# Calculated values of maximum atomic spin moment and maximum gap near the Fermi level for point defects in crystals that contain gallium

We calculated the maximum atomic spin moment and maximum gap near the Fermi level of 11 point defects in crystals that contain gallium with mBJ, running VASP 6.6.1, and the values are set out in the table below. Before these calculations, the structures had been relaxed with a different method, PBE.

| crystal | crystal structure | defect | max. spin moment of an atom (μB) | max. gap near the Fermi level (eV) |
|---|---|---|---|---|
| Al3Ga2InN6 | Cm | Ga vacancy (site 1 of 2), cell of 35 atoms | 0.530 | 0.808 |
| Sc2GaInN4 | Cmmm | Ga vacancy, cell of 31 atoms | 0.326 | 0.844 |
| Na2LiGaAs2 | Cmce | Ge-doped, cell of 24 atoms | 0.299 | 0.953 |
| ZnAlGaO4 | R3m | 25% N | 0.601 | 0.991 |
| Al4GaAsP4 | Cm | Al vacancy (site 4 of 4), cell of 29 atoms | 0.334 | 1.356 |
| MnGa2S4 | I-4 | 25% Zn | 4.125 | 1.532 |
| Al2GaN3 | Cm | Ga vacancy (site 2 of 2), cell of 35 atoms | 0.516 | 1.880 |
| AlGaO3 | R32 | Pb-doped, cell of 40 atoms | 0.256 | 2.138 |
| GaAlN2 | P3m1 | Ga interstitial, cell of 37 atoms | 0.173 | 2.201 |
| NaGaSi2O6 | C2/c | 25% Sb | 0.253 | 2.269 |
| Al3GaO6 | R3 | Hg-doped, cell of 40 atoms | 0.156 | 4.309 |

The maximum atomic spin moment and the maximum gap near the Fermi level largely ran against each other: a larger maximum atomic spin moment usually came with a smaller maximum gap near the Fermi level. An exception was found in MnGa2S4 with 25% Zn and the Ga vacancy in Sc2GaInN4. Although the maximum atomic spin moment was larger for MnGa2S4 with 25% Zn (4.125 μB) than for the Ga vacancy in Sc2GaInN4 (0.326 μB), the maximum gap near the Fermi level of MnGa2S4 with 25% Zn was larger: 1.532 eV against 0.844 eV.